These are my PBE+D3(BJ) results from GPAW for 7 crystals that contain chlorine, listing the Young's modulus and Debye temperature of each.

```
crystal	Young's modulus (GPa)	elastic Debye temperature (K)
LiCl (rock salt)	65.43	456
LiBiSCl2 (Cmcm)	54.01	248
BaCl2 (P-62m)	40.28	213
BaCl2 (fluorite)	32.53	194
BaCl2 (Pnma)	33.50	194
CuCl (wurtzite)	23.63	175
RbCl (rock salt)	21.16	172
```

LiCl has the highest Young's modulus in the table at 65.43 GPa, and RbCl has the lowest Young's modulus at 21.16 GPa. I see a tendency for a higher Young's modulus to come with a higher Debye temperature, with a few entries that don't follow it.